**On the Fermi velocity and density of states near the Fermi level of crystals that contain copper**

For 16 crystals that contain copper, the Fermi velocity and density of states near the Fermi level were calculated in VASP 6.6.1 with LAK, and the table collects the results. The structures had been relaxed beforehand with PBE. Unlike the other columns, the mean atomic mass was fixed by the formula alone.

```
crystal	mean atomic mass (u)	mean Fermi velocity (×10⁵ m/s)	DOS within 0.2 eV of the Fermi level (states/eV per atom)
ZrCu (CsCl type)	77.39	2.61	1.5
AlCuRu (I4mm)	63.87	3.01	1.0
ZrCu (Cmcm)	77.39	2.45	0.9
CoCuRu (I4mm)	74.52	3.90	0.9
NbAlNiCu (P4mm)	60.53	4.49	0.7
CoCuHg2 (P4/mmm)	130.91	3.83	0.6
CoCu (Cmme)	61.24	4.78	0.6
AlNiCuW (P4mm)	83.27	4.36	0.5
NiCuRh (P3m1)	75.05	5.77	0.5
NiCu3 (Cu3Au type)	62.33	5.00	0.5
CoCuPt (I4mm)	105.85	5.28	0.5
CuSn2 (I4/mmm)	100.32	10.08	0.4
CuHg2Ir (P4/mmm)	164.24	7.14	0.4
In2Cu (I4/mmm)	97.73	13.29	0.4
Al2CoCu (P4/mmm)	44.11	5.84	0.3
Al2CuPt (Cm)	78.15	8.23	0.2
```

In2Cu had the highest Fermi velocity, 13.29 ×10⁵ m/s, and ZrCu (Cmcm) the lowest, 2.45 ×10⁵ m/s. On the whole, the Fermi velocity fell as the density of states near the Fermi level rose, though not in every case. A counterexample was CoCu compared with AlNiCuW. Its density of states near the Fermi level of 0.6 states/eV per atom exceeded the 0.5 states/eV per atom of AlNiCuW, but its Fermi velocity of 4.78 ×10⁵ m/s was higher than the 4.36 ×10⁵ m/s of AlNiCuW.